MACE calculations with MACE-MPA-0+D3(BJ) supplied the surface energy and mean nearest-neighbour distance of the 13 films with (11-20) faces tabulated below.

| crystal | crystal structure | film | surface energy (J/m²) | mean nearest-neighbour distance (Å) |
|---|---|---|---|---|
| NaBiS2(11-20) | R-3m | 8.0 Å | 0.650 | 2.65 |
| CdPbSeS(11-20) | R3m | 4.1 Å | 0.364 | 2.64 |
| MgZnTe2(11-20) | R3m | 4.4 Å | 0.393 | 2.63 |
| ZnTe(11-20) | wurtzite | 4.3 Å | 0.354 | 2.61 |
| InP(11-20) | wurtzite | 8.4 Å | 0.720 | 2.52 |
| Gd2SeO2(11-20) | P-3m1 | 5.8 Å | 1.488 | 2.37 |
| ZnS(11-20) | R3m | 7.7 Å | 0.677 | 2.29 |
| MgS2(11-20) | R-3m | 5.9 Å | 0.908 | 2.23 |
| ScInN2(11-20) | P3m1 | 8.9 Å | 1.679 | 2.07 |
| ScAlN2(11-20) | R-3m | 9.2 Å | 3.064 | 2.00 |
| MgO(11-20) | wurtzite | 6.6 Å | 1.718 | 1.94 |
| InCuO2(11-20) | P6_3/mmc | 5.0 Å | 1.147 | 1.90 |
| TiO2(11-20) | P6_222 | 6.7 Å | 0.655 | 1.83 |

In most cases, a crystal whose mean nearest-neighbour distance is larger has a lower surface energy. Compared with TiO2(11-20), Gd2SeO2(11-20) has a larger mean nearest-neighbour distance, 2.37 Å against 1.83 Å. Even so, its surface energy of 1.488 J/m² is higher than that of TiO2(11-20), 0.655 J/m².